### Effective electron mass, Debye temperature and bulk modulus of crystals that contain oxygen

For 15 crystals that contain oxygen, the effective electron mass, Debye temperature and bulk modulus were calculated with r2SCAN using VASP, and the results are given below.

| crystal | structure | electron mass (mₑ) | elastic Debye temperature (K) | bulk modulus (GPa) |
|---|---|---|---|---|
| MgAl2O4 | spinel | 0.39 | 864.83 | 204.21 |
| Si2GeSnO8 | Cmmm | 0.33 | 838.32 | 269.77 |
| ScAlO3 | R3c | 3.38 | 806.55 | 194.80 |
| Rb2NbSbO6 | Fm-3m | 0.34 | 643.71 | 180.24 |
| Hf2SiGeO8 | I-4m2 | 0.59 | 569.77 | 234.01 |
| SrAs2O6 | P-31m | 0.46 | 526.63 | 127.72 |
| Ba2HfTiO6 | P4mm | 0.72 | 522.25 | 157.49 |
| Nb2GaInO8 | P2 | 1.39 | 506.45 | 197.50 |
| GaBiSeO6 | P312 | 0.77 | 467.64 | 160.42 |
| KHf2BiO6 | P4/mmm | 0.47 | 459.65 | 180.46 |
| Sn2SeO3 | R-3m | 0.28 | 365.01 | 83.97 |
| Sn4S7O | R3m | 0.45 | 318.57 | 50.85 |
| BaPbO3 | Imma | 0.54 | 299.63 | 117.13 |
| KClO3 | R3m | 1.05 | 291.57 | 20.88 |
| RbBrO3 | R3m | 0.74 | 243.82 | 23.45 |

Of all entries, Si2GeSnO8 has the highest bulk modulus (269.77 GPa) and KClO3 the lowest (20.88 GPa). Where the Debye temperature is higher, the bulk modulus is mostly higher too. SrAs2O6 and KHf2BiO6 go against this tendency. The Debye temperature of SrAs2O6 is higher (526.63 K against 459.65 K), yet its bulk modulus is lower: 127.72 GPa against 180.46 GPa. The same holds for Rb2NbSbO6 and Nb2GaInO8: although the Debye temperature of Rb2NbSbO6 is higher, at 643.71 K against 506.45 K for Nb2GaInO8, the bulk modulus of Rb2NbSbO6 is lower, at 180.24 GPa against 197.50 GPa.